**Summary of volume per atom, density and formation energy in crystals of space group Pm-3m that contain sulfur**

r2SCAN calculations in VASP give the volume per atom, density and formation energy shown below for 11 crystals of space group Pm-3m that contain sulfur. The mean atomic mass is not a calculated result but follows from the formula.

| crystal | volume per atom (Å³) | density (g/cm³) | formation energy (eV/atom) | mean atomic mass (u) |
|---|---|---|---|---|
| Ca3ZnS4 | 21.701 | 3.00 | -1.9160 | 39.23 |
| Al4TeS3 | 19.418 | 3.55 | -0.3661 | 41.46 |
| Sc3MnS4 | 17.640 | 3.74 | -1.8522 | 39.76 |
| Sr4SeS3 | 28.473 | 3.83 | -2.4339 | 65.70 |
| Ca4Te3S | 30.454 | 3.92 | -1.9741 | 71.90 |
| Sr4Te3S | 35.487 | 4.48 | -2.0764 | 95.67 |
| Ba4Te3S | 41.568 | 4.81 | -2.1361 | 120.52 |
| Sn4TeS3 | 26.628 | 5.45 | -0.2815 | 87.33 |
| Cd3SnS4 | 21.230 | 5.71 | -0.6208 | 73.02 |
| Cd3PbS4 | 21.939 | 6.36 | -0.6427 | 84.08 |
| MgPb3S4 | 24.887 | 6.46 | -0.8017 | 96.77 |

Of all entries, Ba4Te3S has the largest volume per atom, at 41.568 Å³, and Sc3MnS4 the smallest, at 17.640 Å³. Where the mean atomic mass is higher, the volume per atom is usually larger too.

This does not hold for Cd3PbS4 and Sr4SeS3. Although Cd3PbS4 has the higher mean atomic mass (84.08 u against 65.70 u), its volume per atom of 21.939 Å³ is smaller than the 28.473 Å³ of Sr4SeS3. Similar mean atomic mass, different volume per atom: Sr4Te3S has 95.67 u and 35.487 Å³, MgPb3S4 has 96.77 u and 24.887 Å³. For the 5 entries that contain tellurium, the mean volume per atom comes to 30.711 Å³, compared with 22.645 Å³ for the rest. In the series Ca4Te3S 30.454 Å³, Sr4Te3S 35.487 Å³, Ba4Te3S 41.568 Å³, the volume per atom increases with each step down the group.